Films that contain germanium: mean nearest-neighbour distance, minimum direct gap and ionisation energy

For each of 9 films that contain germanium, the mean nearest-neighbour distance, minimum direct gap and ionisation energy were calculated with r2SCAN in the unnamed code and entered in the table below.

```
crystal          crystal structure                               film  mean nearest-neighbour distance (Å)  minimum direct gap (eV)  ionisation energy (eV)
BaLi2GeS4(100)               I-42m                             16.7 Å                               2.3998                      2.5                     6.4
CdGeAs2(110)                     –             8 Å, As at the surface                               2.4578                      1.0                     5.2
Cu2GeTeS2(100)                Imm2                              7.8 Å                               2.2800                      0.5                     5.1
Zn2GeSnAs4(100)                I-4                             11.5 Å                               2.4466                      0.8                     5.2
Ag2HgGeSe4(100)              I-42m                             14.7 Å                               2.4547                      0.8                     6.1
CuGeAsSe(11-20)                R3m                              7.9 Å                               2.3707                      0.6                     5.1
Ge3Br(111)                       –  10 Å, H-capped, Br at the surface                               2.3805                      0.6                     5.6
HfGeO4(100)                   Cmmm                              9.9 Å                               1.8977                      1.2                     8.0
TiNiGe(110)           half-Heusler                              9.9 Å                               2.3755                      0.3                     4.3
```

HfGeO4(100) shows the highest ionisation energy in the table (8.0 eV), TiNiGe(110) the lowest (4.3 eV). On the whole, the ionisation energy is higher where the minimum direct gap is larger. An exception is CdGeAs2(110): its minimum direct gap is larger than that of Ag2HgGeSe4(100) (1.0 eV against 0.8 eV), yet its ionisation energy is lower (5.2 eV against 6.1 eV).